### Basal-plane Drude plasma energy and c-axis product of resistivity and mean free path for crystals of space group R-3m

Here is what I got for 9 crystals of space group R-3m. The table lists their basal-plane Drude plasma energy and c-axis product of resistivity and mean free path, all calculated with r2SCAN in the unnamed code.

```
crystal,basal-plane Drude plasma energy (eV),c-axis product of resistivity and mean free path (×10⁻¹⁶ Ω m²)
Ti3N2,2.44,16.1
Ti3C2,3.47,22.3
Zr3C2,3.50,35.3
Hf3C2,3.86,23.5
TiTaGe2,4.36,13.3
TaAlC2,4.70,20.5
Nb2GaC,4.97,12.1
YHfN2,6.20,10.8
VMoC2,6.78,6.1
```

Zr3C2 has the largest c-axis product of resistivity and mean free path in the table at 35.3 ×10⁻¹⁶ Ω m², and VMoC2 has the smallest c-axis product of resistivity and mean free path at 6.1 ×10⁻¹⁶ Ω m². In general, the basal-plane Drude plasma energy goes down as the c-axis product of resistivity and mean free path goes up. Where the c-axis product of resistivity and mean free path is larger, the basal-plane Drude plasma energy tends to be lower. I'd point to Hf3C2 and Ti3N2 as one exception. The c-axis product of resistivity and mean free path is 23.5 ×10⁻¹⁶ Ω m² for Hf3C2 and 16.1 ×10⁻¹⁶ Ω m² for Ti3N2, while the basal-plane Drude plasma energy is 3.86 eV for Hf3C2 and 2.44 eV for Ti3N2, so the basal-plane Drude plasma energy of Hf3C2 is higher despite its larger c-axis product of resistivity and mean free path. If you follow one element down its group, Ti3C2 22.3 ×10⁻¹⁶ Ω m², Zr3C2 35.3 ×10⁻¹⁶ Ω m², Hf3C2 23.5 ×10⁻¹⁶ Ω m², the c-axis product of resistivity and mean free path neither rises nor falls consistently.